**Crystals that contain carbon, computed mean nearest-neighbour distance and density**

For 7 crystals that contain carbon, the mean nearest-neighbour distance and density were calculated with PET-OMat-S using UPET 0.3.1. The results are collected in the following table.

```
crystal      structure  mean nearest-neighbour distance (Å)  density (g/cm³)
Si4Ge3Sn4C5         Pm                                 2.09            5.180
Zr2TlC        P6_3/mmc                                 2.53            8.854
Ti2CN             Pmmn                                 2.13            5.103
TaVC2              P-6                                 2.06            9.638
Hf2TiNbC4         C2/m                                 2.24            9.715
Ta5WC2N4            Cm                                 2.09           13.918
ScCo3C           Pm-3m                                 2.06            7.038
```

Comparing the mean nearest-neighbour distance with the density across the table reveals no clear pattern.